This table lists the gap between filled and empty levels and substitution energy of 8 rubidium-doped crystals. All values were calculated with PBEsol in VASP.

```
crystal  crystal structure                                                                defect  gap between filled and empty levels (eV)  substitution energy (eV)
BaTiO3                 R3m                                            Rb-doped, cell of 45 atoms                                     0.000                     4.847
Li2O                  Pnma                                            Rb-doped, cell of 48 atoms                                     4.682                     3.740
K4HgP2                R-3m                                            Rb-doped, cell of 28 atoms                                     0.970                     0.059
CrAgSe2                R3m                                            Rb-doped, cell of 28 atoms                                     0.252                    −1.127
SrMgSe2               R-3m  Rb-doped, −1.5% biaxial strain in the (0001) plane, cell of 28 atoms                                     0.000                     3.251
CsCl             rock salt                                            Rb-doped, cell of 32 atoms                                     4.859                     0.103
K2ZrO3                Pnma                                            Rb-doped, cell of 24 atoms                                     3.736                     0.096
K2NaCl3              P-3m1                                            Rb-doped, cell of 24 atoms                                     4.945                     0.083
```

The highest substitution energy here is that of Rb-doped BaTiO3, 4.847 eV, and the lowest is that of Rb-doped CrAgSe2, −1.127 eV. Within this set, there is no clear link between substitution energy and gap between filled and empty levels. Of the crystals in the table, 3 contain oxygen. Their substitution energy averages 2.894 eV, while the other crystals average 0.474 eV.

Only neutral defects are included, and the energies assume atoms are exchanged with the pure elements.